The 11 crystals that contain potassium in the table below are compared by their static permittivity and volume per atom, which were computed with the unnamed plane-wave code at the r2SCAN level.

| crystal | static relative permittivity | volume per atom (Å³) |
|---|---|---|
| KNbO3 (R3m) | 33.37 | 13.0 |
| K2TaSbO6 (Fm-3m) | 18.98 | 12.5 |
| KNaLi6Pb2O8 (P1) | 11.79 | 11.9 |
| KYS2 (R-3m) | 10.87 | 25.9 |
| KCdCO3F (P-6m2) | 9.88 | 13.9 |
| KInS2 (I4/mcm) | 8.44 | 25.6 |
| KH (rock salt) | 7.11 | 22.6 |
| K2BrCl (P4/mmm) | 5.11 | 33.7 |
| CsKPdBr4 (Pmmm) | 4.98 | 38.5 |
| K2SiF6 (Fm-3m) | 4.95 | 14.4 |
| KBr (rock salt) | 4.83 | 36.1 |

Of all the crystals in the table, KNbO3 has the highest static permittivity at 33.37, while KBr has the lowest static permittivity at 4.83. The static permittivity and the volume per atom appear to be inversely linked, since a higher static permittivity generally comes with a smaller volume per atom in this set. When KYS2 and K2SiF6 are compared, the tendency is reversed: KYS2 has the higher static permittivity, 10.87 against 4.95, yet its volume per atom is larger, 25.9 Å³ against 14.4 Å³. With a static permittivity of 4.98, CsKPdBr4 is very close to K2SiF6 at 4.95, yet the volume per atom of CsKPdBr4 is 38.5 Å³ compared with 14.4 Å³ for K2SiF6. The 4 crystals that contain oxygen have a mean static permittivity of 18.50, compared with 6.61 for the rest.